# Computed density, mean nearest-neighbour distance and band gap of selected crystals of space group Fd-3m

Using PBE in Quantum ESPRESSO, I worked out the density, mean nearest-neighbour distance and band gap for 17 crystals of space group Fd-3m, and these calculated values make up the table below. The column for mean atomic mass follows from the formula alone and did not need any calculation.

| crystal | density (g/cm³) | mean atomic mass (u) | mean nearest-neighbour distance (Å) | band gap (eV) |
|---|---|---|---|---|
| CoPd | 10.2 | 82.7 | 2.67 | 0.00 |
| Ta2Pb2O7 | 9.3 | 80.8 | 2.11 | 1.67 |
| Pb2Sb2O7 | 7.9 | 70.0 | 2.14 | 0.00 |
| Sn2Bi2O7 | 8.2 | 69.8 | 2.16 | 2.73 |
| CsW2N6 | 6.3 | 65.0 | 2.15 | 0.00 |
| Cu | 8.3 | 63.5 | 2.51 | 0.00 |
| Y2Hf2O7 | 7.4 | 58.8 | 2.13 | 3.31 |
| Fe | 7.7 | 55.8 | 2.47 | 0.00 |
| CdNiO2 | 7.4 | 50.8 | 2.20 | 0.00 |
| CsAlO2 | 4.6 | 48.0 | 2.18 | 4.29 |
| NaRhO2 | 5.9 | 39.5 | 2.17 | 1.26 |
| MnNiO2 | 6.0 | 36.4 | 2.16 | 0.00 |
| RbAlO2 | 3.6 | 36.1 | 2.16 | 3.36 |
| Ti2C | 4.4 | 35.9 | 2.11 | 0.00 |
| LiRhO2 | 6.0 | 35.5 | 2.11 | 1.33 |
| KAlO2 | 2.5 | 24.5 | 2.15 | 2.93 |
| NaAlO2 | 2.1 | 20.5 | 2.13 | 1.41 |

- CoPd comes out with the highest density in the table, 10.2 g/cm³, whilst NaAlO2 has the lowest density, 2.1 g/cm³.
- The data suggest that the mean atomic mass tends to increase with the density, even if not every crystal follows this.
- Fe goes against this. Its density is higher than that of CsW2N6 (7.7 g/cm³ against 6.3 g/cm³), yet its mean atomic mass is lower (55.8 u against 65.0 u).
- It may seem surprising that CsW2N6 is less dense than Fe when its atoms are heavier. The explanation is that they take up more room, 17.21 Å³ per atom compared with 12.08 Å³, and since density is mean atomic mass over volume per atom, this is enough to give CsW2N6 the lower density.